Using UPET, the transverse speed of sound, density, longitudinal speed of sound and Poisson's ratio of 7 crystals of space group Pm that contain silicon were calculated with PET-OMAD-S. The results are tabulated below.

```
crystal      transverse speed of sound (km/s)  density (g/cm³)  longitudinal speed of sound (km/s)  Poisson's ratio
Pt8Si5Ge3                               2.131           12.971                                 4.4            0.349
Pd4SiGe3                                2.347            9.001                                 4.8            0.343
PdPt2IrSi4                              2.619           11.427                                 5.1            0.320
Ta2W2Si5Ge3                             3.591           10.433                                 5.9            0.207
Li6CrSiO8                               3.811            2.535                                 6.6            0.255
ZrTi2NbSi8                              4.434            4.753                                 7.4            0.221
Si7SnC8                                 6.268            3.886                                10.2            0.197
```

Where the longitudinal speed of sound is higher, the density is usually lower. An exception is seen for PdPt2IrSi4 and Pd4SiGe3: PdPt2IrSi4 has the higher longitudinal speed of sound of the two (5.1 km/s against 4.8 km/s), yet its density is higher (11.427 g/cm³ against 9.001 g/cm³). The mean density is 10.802 g/cm³ for the 3 crystals that contain germanium and 5.650 g/cm³ for all others. At the top of the range in density stands Pt8Si5Ge3 with 12.971 g/cm³. At the bottom stands Li6CrSiO8 with 2.535 g/cm³.